We calculated the effective hole mass and minimum direct gap of 8 crystals of three elements with LDA, using CP2K 2026.2, and the results are collected in the following table. The crystal structures had previously been relaxed with HSE06. Unlike the other columns, the mean atomic mass is determined by the formula alone and is not a result of the calculations.

| crystal | structure | hole mass (mₑ) | mean atomic mass (u) | minimum direct gap (eV) |
|---|---|---|---|---|
| GaAlSb2 | I-42d | 0.09 | 85.06 | 0.63 |
| Ga2In3P5 | I-4m2 | 0.12 | 63.88 | 0.61 |
| MgHgTe2 | I-42d | 0.16 | 120.02 | 0.65 |
| Cd5S4O | I-4m2 | 0.18 | 70.63 | 0.43 |
| Ga4InP5 | R3m | 0.21 | 54.86 | 0.85 |
| CdSiP2 | I-42d | 0.26 | 50.61 | 1.28 |
| Zn2HgS3 | P1 | 0.53 | 71.25 | 0.85 |
| SnPb3O6 | R-3 | 1.20 | 83.63 | 1.31 |

Among the crystals considered, SnPb3O6 has the largest minimum direct gap (1.31 eV) and Cd5S4O the smallest (0.43 eV). For most of the crystals, a larger minimum direct gap goes together with a larger effective hole mass. An exception is GaAlSb2: its minimum direct gap (0.63 eV) is larger than that of Cd5S4O (0.43 eV), yet its effective hole mass (0.09 mₑ) is smaller than that of Cd5S4O (0.18 mₑ).